Calculated mean nearest-neighbour distances for crystals that contain palladium

For 11 crystals that contain palladium, the mean nearest-neighbour distances were calculated with CHGNet 0.3.0 in the chgnet package, and the results are collected below. The mean atomic mass needs no calculation of the crystal, since it follows from the formula alone. Whether each of these crystals can be made is not something these calculations can decide, and some of them have so far existed only on paper.

```
crystal,structure,mean atomic mass (u),mean nearest-neighbour distance (Å)
ZnCo3Ni3Pd,P4mm,65.6,2.49
MnCoNi3Pd3,P-4m2,76.2,2.57
Pd4SiGe,P-6m2,87.7,2.58
NiPdPtRu3,Pmm2,110.6,2.58
PdTe2,CdI2 type,120.5,2.73
VPd3,I4/mmm,92.6,2.76
AgPd,P4/nmm,107.1,2.81
AuPd3,Cmmm,129.1,2.82
AuPd,P4/mmm,151.7,2.84
Au3Pd,P-6m2,174.3,2.86
Cd3Pd,Cu3Au type,110.9,3.01
```

The largest mean nearest-neighbour distance belongs to Cd3Pd (3.01 Å) and the smallest to ZnCo3Ni3Pd (2.49 Å). Crystals with a higher mean atomic mass tend to have a larger mean nearest-neighbour distance as well. Not every pair fits, however. Compared with VPd3, NiPdPtRu3 has the higher mean atomic mass, 110.6 u against 92.6 u, and still its mean nearest-neighbour distance of 2.58 Å is smaller than the 2.76 Å of VPd3.